**Calculated minimum optical phonon frequency and Young's modulus for crystals of space group Cmcm**

Let's look at 16 crystals of space group Cmcm. We use VASP with PBEsol to calculate their minimum optical phonon frequency and Young's modulus, and the table sums them up.

| crystal | min. optical phonon at Γ (cm⁻¹) | Young's modulus (GPa) |
|---|---|---|
| CsAg2I3 | 17 | 13.90 |
| KAuSe | 11 | 18.37 |
| CsNaCl2 | 34 | 25.03 |
| BaPb | 41 | 36.26 |
| SrPb | 37 | 45.49 |
| BaSi | 75 | 48.67 |
| SrSi | 110 | 80.41 |
| CaSi | 151 | 99.06 |
| Li4SiO4 | 94 | 140.08 |
| MgHf2O5 | 66 | 175.44 |
| TaSbO5 | 48 | 205.97 |
| TiSi | 190 | 240.76 |
| HfSi2 | 115 | 246.66 |
| CoRh | 139 | 269.90 |
| TiSi2 | 197 | 274.21 |
| NiB | 206 | 308.32 |

If we scan the minimum optical phonon frequency column, NiB comes out on top and KAuSe ends up at the bottom. Young's modulus and minimum optical phonon frequency tend to move together here: a higher Young's modulus usually comes with a higher minimum optical phonon frequency. TaSbO5 breaks this: its Young's modulus is 205.97 GPa against 80.41 GPa for SrSi, so it has the higher Young's modulus, yet its minimum optical phonon frequency of 48 cm⁻¹ is lower than the 110 cm⁻¹ of SrSi. Among these crystals, 7 contain silicon. Their minimum optical phonon frequency averages 133 cm⁻¹, compared with 67 cm⁻¹ for the others. CaSi 151 cm⁻¹, SrSi 110 cm⁻¹, BaSi 75 cm⁻¹: we swap one element for the next one down its group, and the minimum optical phonon frequency goes down at every step.